# Calculated formation energy and lattice parameter a for crystals of space group P4mm

Below are formation energy and lattice parameter a of 6 crystals of space group P4mm. They come from PBE+D3(BJ) calculations run in ABINIT. The formula of each crystal fixes its mean atomic mass. The calculations play no part in it.

```
crystal	formation energy (eV/atom)	a (Å)	mean atomic mass (u)
AgBiO2	-0.566	4.080	87.21
Bi2IBrO2	-1.214	3.971	109.46
InBiO2	-1.040	3.894	88.95
ZnSnO2	-1.111	3.884	54.02
Sb2IBrO2	-1.077	3.857	80.39
As2IBrO2	-0.726	3.634	64.77
```

On the whole, the lattice parameter a follows the mean atomic mass upward. Bi2IBrO2 and AgBiO2 go against the tendency. The mean atomic mass is higher for Bi2IBrO2, at 109.46 u against 87.21 u. Its lattice parameter a is still smaller, at 3.971 Å against 4.080 Å. The lattice parameter a increases steadily along As2IBrO2 3.634 Å, Sb2IBrO2 3.857 Å, Bi2IBrO2 3.971 Å. Only one element changes, going down its group. The lattice parameter a ranges from 3.634 Å for As2IBrO2 to 4.080 Å for AgBiO2.